This table holds calculated values of the density, mean nearest-neighbour distance and minimum optical phonon frequency for 11 crystals of two elements. The calculations were done in UPET at the PET-OMAD-S level.

```
crystal  structure  density (g/cm³)  mean nearest-neighbour distance (Å)  min. optical phonon at Γ (cm⁻¹)
MgF2      fluorite              3.4                                 2.14                              256
RhRu3         Cmcm             12.6                                 2.63                              138
Al2Mo     I4_1/amd              5.6                                 2.61                              105
AgMo3        Pm-3n             10.7                                 2.56                               92
PtRu3        P-6m2             15.1                                 2.62                               88
BaO      NiAs type              6.3                                 2.72                               81
Ga2S3           Cc              3.7                                 2.25                               70
Zn2Cd       P6/mmm              8.0                                 2.68                               42
Al4W5        P-3m1             12.5                                 2.62                               37
RhSe2       rutile              7.2                                 2.43                             -117
LiO       P4_2/mmc              1.8                                 1.90                             -852
```

In this table, the minimum optical phonon frequency and the density show no clear relation to each other. Among these crystals, MgF2 has the highest minimum optical phonon frequency, at 256 cm⁻¹, and LiO the lowest minimum optical phonon frequency, at -852 cm⁻¹. Some of the phonon frequencies in the table are listed as negative numbers. By convention, these are imaginary frequencies, and their presence means the structure is not stable as it stands.